## Computed electronic permittivities of crystals of space group I4_1md

For 16 crystals of space group I4_1md, electronic permittivities were calculated with PBE in VASP. The table sums up what came out. Mean atomic mass is listed for reference only. It comes from the formula, not from the calculations.

```
crystal	electronic relative permittivity	mean atomic mass (u)
NaLuSeS	6.1	77.25
Y2TeS2	4.7	73.91
Ga2TeS2	6.3	66.23
Ba2O3	4.0	64.53
HfSnO4	4.6	60.20
HfTiO4	6.1	48.39
HfSiO4	4.3	45.10
B2TeS2	8.3	42.67
NbNO	8.8	40.97
SnSiO4	4.1	35.13
ZrTiO4	6.4	33.85
TiGeO4	6.3	30.75
SiGeO4	3.9	27.45
CaMgF4	2.0	23.40
TiSiO4	5.9	23.32
CaMgHN	6.0	19.85
```

The electronic permittivity is highest for NbNO, at 8.8, and lowest for CaMgF4, at 2.0. Knowing the electronic permittivity of a crystal here tells you little about its mean atomic mass. For NaLuSeS and CaMgHN the electronic permittivity is almost equal (6.1 vs. 6.0), whereas the mean atomic mass is clearly different (77.25 u vs. 19.85 u).